### Crystals of space group P1 that contain tellurium: lattice parameter b and shear modulus

The table below lists the lattice parameter b and shear modulus of 7 crystals of space group P1 that contain tellurium, calculated with SevenNet-l3i5 in SevenNet.

```
crystal,b (Å),shear modulus (GPa)
ZnCu2GeTe2Se2,5.87,19
Ge2BiSbTe5,7.78,12
Al3Ga5Te2Se2S4,7.17,12
ZnCu2GeTe3Se,5.98,19
ZnCu2GeTeSe3,5.77,20
Al3GaTeSeS2,7.11,15
AlAgTeS,7.20,15
```

The lattice parameter b is largest for Ge2BiSbTe5, where it reaches 7.78 Å, and smallest for ZnCu2GeTeSe3, where it comes to 5.77 Å. We can see a general tendency here: where the shear modulus is higher, the lattice parameter b is mostly smaller. Looking closely, AlAgTeS and Al3Ga5Te2Se2S4 do not fit the pattern. The shear modulus is 15 GPa for AlAgTeS and 12 GPa for Al3Ga5Te2Se2S4, while the lattice parameter b is 7.20 Å for AlAgTeS and 7.17 Å for Al3Ga5Te2Se2S4, so the lattice parameter b of AlAgTeS is larger. The 3 crystals that contain zinc have a mean lattice parameter b of 5.87 Å, while the remaining ones average 7.32 Å.